# Maximum zone-centre phonon frequency without LO shift, bulk modulus and formation energy of crystals that contain indium

The table below lists the maximum zone-centre phonon frequency without LO shift, bulk modulus and formation energy of 6 crystals that contain indium, all calculated with PBE in VASP 6.6.1.

```
crystal           max. phonon at Γ, no LO shift (cm⁻¹)  bulk modulus (GPa)  formation energy (eV/atom)
ScInPN (P3m1)                                      457                  87                     −0.6398
In4SbAs2P (Pm)                                     281                  47                     −0.1866
GaIn3SbAs3 (Pm)                                    220                  46                     −0.1820
Sc3InN4 (P4/mmm)                                   598                 187                     −1.3258
Ga3InSb4 (R3m)                                     203                  42                     −0.1320
Ga3In3SbAs5 (Pm)                                   225                  51                     −0.2341
```

The formation energy ranges from −1.3258 eV/atom for Sc3InN4 up to −0.1320 eV/atom for Ga3InSb4. Sorting by formation energy gives the opposite order to sorting by bulk modulus, for every crystal in the table. The 3 crystals that contain gallium have a mean formation energy of −0.1827 eV/atom, compared with −0.7174 eV/atom for the others.